### Crystals that contain silver: computed minimum direct gaps

Below you will find minimum direct gaps of 9 crystals that contain silver. The numbers come from PBEsol calculations run in SIESTA. The mean atomic mass column is worked out from the formula and is not an output of the calculations.

```
crystal	mean atomic mass (u)	minimum direct gap (eV)
Li4AgCl5 (I4/mmm)	31.29	4.056
SrAgPO4 (Cmcm)	41.49	2.801
TlAgGeF6 (F-43m)	55.43	2.816
Ag2GeS3 (Cmc2_1)	64.09	0.579
LaAgSO (P3m1)	73.71	0.219
Cs2TaAgS4 (Fddd)	85.36	2.634
LuAgS2 (I4_1/amd)	86.74	2.517
CuAgI2 (P-4m2)	106.30	1.266
AgAuS (Cmcm)	112.30	0.505
```

Sorting by minimum direct gap mostly sorts by mean atomic mass in reverse: crystals with a larger minimum direct gap generally show a lower mean atomic mass. CuAgI2 goes against this: its minimum direct gap is larger than that of LaAgSO (1.266 eV against 0.219 eV), yet its mean atomic mass is higher (106.30 u against 73.71 u). For minimum direct gap, the range runs from 0.219 eV for LaAgSO up to 4.056 eV for Li4AgCl5. For minimum direct gap, the mean is 1.291 eV across the 5 crystals that contain sulfur and 2.735 eV across the others.